Below are distance to the site's neighbours and change in volume per atom for 17 point defects in crystals that contain mercury. These are calculated values, obtained with r2SCAN in the unnamed code.

```
crystal        crystal structure                                               defect  mean distance to neighbours (Å)  change in volume (%)
Hg2TeS                     P-4m2    12.5% Br, −0.5% biaxial strain in the (001) plane                           3.1123                 2.080
Cd3Hg2S5                     R3m                                               20% Bi                           2.9077                 7.258
ZnHgSn2Sb4                   I-4                                               20% Tl                           2.8971                 1.114
MgHgTeSe                     R3m                           Sb-doped, cell of 28 atoms                           2.7431                 1.077
HgTe                      P3_221  8.33% Sb, +2.25% biaxial strain in the (0001) plane                           2.7100                -0.849
CuAgHgGeTe4                  I-4                           Ga-doped, cell of 40 atoms                           2.7093                -0.407
Ag2HgSnTe2Se2               Fmm2                           In-doped, cell of 32 atoms                           2.7055                -0.436
MnHgO3          cubic perovskite                                               25% Ag                           2.6876                -0.580
Cu2HgSiTe4                 I-42m                           Zn-doped, cell of 32 atoms                           2.6658                 1.601
In2HgS4                 I4_1/amd                           Sn-doped, cell of 28 atoms                           2.6487                 0.901
Cd3Hg2SeS4                 I-4m2                           Sb-doped, cell of 30 atoms                           2.6439                 2.091
Cd5HgSeS5                   P31m                                               20% As                           2.5920                 1.725
Hg3S2Cl2                   I2_13                           Se-doped, cell of 28 atoms                           2.5282                 0.600
Zn2Cd2HgS5                   R3m                           Ag-doped, cell of 40 atoms                           2.5267                 0.602
Ag2HgSiSe2S2                  C2                           Te-doped, cell of 32 atoms                           2.5247                 1.151
HgS                  zinc blende                           Au-doped, cell of 54 atoms                           2.4725                -0.642
KHgAs                   P6_3/mmc                           Al-doped, cell of 24 atoms                           2.4627                -0.317
```

The largest change in volume per atom is found for Cd3Hg2S5 with 20% Bi, with 7.258 %. The smallest is found for HgTe with 8.33% Sb, with -0.849 %. In this table the change in volume per atom and the distance to the site's neighbours show no clear relation.